**Computed minimum direct gaps of crystals that contain oxygen**

The values in the table were obtained from vdW-DF-cx calculations in SIESTA 5.4.2 and cover the minimum direct gaps of 6 crystals that contain oxygen. All structures used here had first been relaxed with r2SCAN+rVV10. The mean atomic mass in the table was not a result of the calculations but followed from the formula of each crystal.

```
crystal         minimum direct gap (eV)  mean atomic mass (u)
PbO (P6_3mc)                        1.9                111.60
ZnSn3O4 (P4mm)                      1.6                 60.69
GeSn3O4 (P4mm)                      1.4                 61.59
MgSn3O4 (P4mm)                      1.7                 55.55
SnPbO2 (Pmma)                       0.3                 89.48
GePb5O8 (P-1)                       2.3                 88.33
```

The mean atomic mass did not follow the minimum direct gap in any clear way across these crystals. GePb5O8 gave the largest minimum direct gap of all the crystals listed (2.3 eV), and SnPbO2 gave the smallest minimum direct gap (0.3 eV).